### Mean nearest-neighbour distance, density and minimum direct gap across crystals that contain phosphorus, computed values

Each of the 10 crystals that contain phosphorus in the table was calculated with PBE in the unnamed plane-wave code, and the columns give the mean nearest-neighbour distance, density and minimum direct gap that came out.

| crystal | mean nearest-neighbour distance (Å) | density (g/cm³) | minimum direct gap (eV) |
|---|---|---|---|
| Ca3BiP (P-6m2) | 2.90 | 3.252 | 0.2 |
| Al3Ga3As4P2 (Cm) | 2.42 | 3.983 | 1.3 |
| Ba3BiP (P-6m2) | 3.22 | 4.346 | 0.5 |
| InP (wurtzite) | 2.58 | 4.577 | 0.5 |
| AlIn3As2P2 (R3m) | 2.53 | 4.582 | 0.3 |
| Ga4As3P (R3m) | 2.45 | 4.832 | 0.4 |
| AlGa4Sb3AsP (Cm) | 2.53 | 4.845 | 0.2 |
| Ta2NbPO10 (Amm2) | 1.76 | 4.915 | 3.3 |
| Ti2AlNi2P (R3m) | 2.39 | 5.096 | 0.4 |
| Li2TaPO6 (R3) | 1.80 | 5.875 | 3.9 |

In the density column the two ends are Li2TaPO6 and Ca3BiP: Li2TaPO6 has the highest density with 5.875 g/cm³, and Ca3BiP the lowest density with 3.252 g/cm³. There is a tendency in the table: a larger mean nearest-neighbour distance mostly comes with a lower density.

Compare AlIn3As2P2 with Al3Ga3As4P2. Although AlIn3As2P2 has a larger mean nearest-neighbour distance (2.53 Å versus 2.42 Å), its density is higher (4.582 g/cm³ versus 3.983 g/cm³). A similar mean nearest-neighbour distance does not mean a similar density. Al3Ga3As4P2 and Ti2AlNi2P have 2.42 Å and 2.39 Å for the mean nearest-neighbour distance, but 3.983 g/cm³ and 5.096 g/cm³ for the density.